### Computed distance to the site's neighbours and change in volume per atom for point defects in crystals that contain indium

With PBEsol in VASP 6.6.1, the distance to the site's neighbours and change in volume per atom were calculated for 9 point defects in crystals that contain indium, and the table collects the results.

| crystal | crystal structure | defect | mean distance to neighbours (Å) | change in volume (%) |
|---|---|---|---|---|
| GaIn3AsN3 | Pm | 16.7% Cd | 2.213 | −1.087 |
| AlGa4InN6 | P3m1 | 25% Fe | 1.952 | −0.732 |
| GaIn3AsP3 | Pmm2 | 8.33% Cd | 2.540 | −0.350 |
| GaIn5As6 | P-4m2 | Zn-doped, cell of 48 atoms | 2.482 | −0.196 |
| Al4GaInN6 | P3m1 | O-doped, cell of 36 atoms | 2.015 | 0.505 |
| ScIn3N4 | P-43m | O-doped, cell of 32 atoms | 2.207 | 0.645 |
| Al2GaInSb4 | Amm2 | Sn-doped, cell of 32 atoms | 2.884 | 1.929 |
| GaIn3P4 | P-43m | Pb-doped, cell of 32 atoms | 2.693 | 2.899 |
| AlInAs2 | P-3m1 | 12.5% Sn | 2.958 | 3.790 |

No crystal in the table exceeds the distance to the site's neighbours of AlInAs2 with 12.5% Sn (2.958 Å), and none falls below that of AlGa4InN6 with 25% Fe (1.952 Å). Where the change in volume per atom is larger, the distance to the site's neighbours is mostly larger too. An exception is O-doped ScIn3N4: its change in volume per atom is larger than that of GaIn3AsP3 with 8.33% Cd (0.645 % against −0.350 %), yet its distance to the site's neighbours is smaller (2.207 Å against 2.540 Å).